For 13 point defects in crystals that contain scandium I calculated the outward shift of the neighbours and maximum gap near the Fermi level with r2SCAN, using VASP, and collected the results below.

| crystal | crystal structure | defect | mean outward shift of neighbours (Å) | max. gap near the Fermi level (eV) |
|---|---|---|---|---|
| YScTa2O8 | P2 | Ta vacancy (site 1 of 2), cell of 23 atoms | 0.257 | 2.44 |
| ScAl2Ga3N6 | Cm | Al vacancy (site 1 of 2), cell of 35 atoms | 0.239 | 1.65 |
| Y2Sc3N5 | C2/m | N-on-Sc antisite (site 2 of 2), cell of 30 atoms | 0.153 | 0.64 |
| YScInN3 | P3m1 | Y vacancy, cell of 23 atoms | 0.134 | 1.42 |
| Sc2Al2InN5 | R-3m | In vacancy, cell of 39 atoms | 0.086 | 1.98 |
| YSc4N5 | C2/m | N vacancy (next to 5 Sc and 1 Y), cell of 29 atoms | 0.083 | 0.66 |
| ScAl2N3 | Immm | Sc-on-Al antisite, cell of 30 atoms | 0.082 | 1.55 |
| Sc3AlN4 | R-3m | N vacancy (next to 6 Sc), cell of 31 atoms | 0.057 | 0.35 |
| ScAl3O6 | Cm | O vacancy (next to 2 Al and 1 Sc), cell of 29 atoms | -0.023 | 2.21 |
| Sc2AlInN4 | P2/m | Al-on-Sc antisite (site 2 of 2), cell of 32 atoms | -0.088 | 1.94 |
| LuY2ScO6 | R3 | Sc-on-Y antisite (site 1 of 2), cell of 30 atoms | -0.118 | 4.73 |
| Sc2AsPO8 | I-4m2 | O vacancy (next to 1 P), cell of 35 atoms | -0.154 | 2.91 |
| ScGeBiTe4 | – | Ge-on-Te antisite (next to 3 Bi and 3 Ge), sheet, cell of 28 atoms | -0.235 | 0.92 |

Maximum gap near the Fermi level and outward shift of the neighbours don't follow each other in any obvious way here. The largest outward shift of the neighbours belongs to the Ta vacancy in YScTa2O8 (0.257 Å), the smallest to the Ge-on-Te antisite in ScGeBiTe4 (-0.235 Å). The 8 crystals that contain nitrogen have a mean outward shift of the neighbours of 0.093 Å, the others one of -0.055 Å.